## Calculated band gaps of crystals that contain indium

The table summarizes HSE06 results from VASP for the band gaps of 18 crystals that contain indium. We used crystal structures relaxed earlier with r2SCAN. The mean atomic mass in the table requires no calculation, since it follows from the formula.

```
crystal	structure	band gap (eV)	mean atomic mass (u)
GaInCdS4	P222	2.604	60.74
Sc3InO	Pm-3m	0.000	53.14
Ga3In2N5	I-4m2	1.648	50.88
InSiP	R3m	1.514	57.96
Sc3InN4	P4/mmm	1.391	38.21
AlIn2AsN4	I-4	0.907	48.45
GaIn3As4	P3m1	0.347	89.23
AlGa2InPN3	Cm	0.626	44.28
Sc2GaInN4	Cmmm	1.540	41.31
Al2GaInS6	R3	2.623	43.09
GaIn3As4	Pmm2	0.513	89.23
Al2InBi2As	Cm	0.000	110.28
In3CuSb2S2	P-4m2	0.202	89.46
In2SbAs	P3m1	0.000	106.58
Y3Sc2InN6	P-3m1	1.459	46.29
Al3GaIn2As6	P3m1	1.100	69.15
InP	NiAs type	0.000	72.90
In2Pd	antifluorite	0.000	112.02
```

On average, the band gap comes to 1.810 eV for the 3 crystals that contain sulfur and to 0.736 eV for the others. The mean atomic mass and the band gap tend to run counter to each other, with a higher mean atomic mass generally accompanied by a smaller band gap. Still, there are departures from the trend, such as GaInCdS4 and AlGa2InPN3. Here GaInCdS4 has the higher mean atomic mass, at 60.74 u against 44.28 u, while its band gap is larger, at 2.604 eV against 0.626 eV.

These calculations cannot show whether all of the crystals here can be made, and a few of them exist only on paper so far.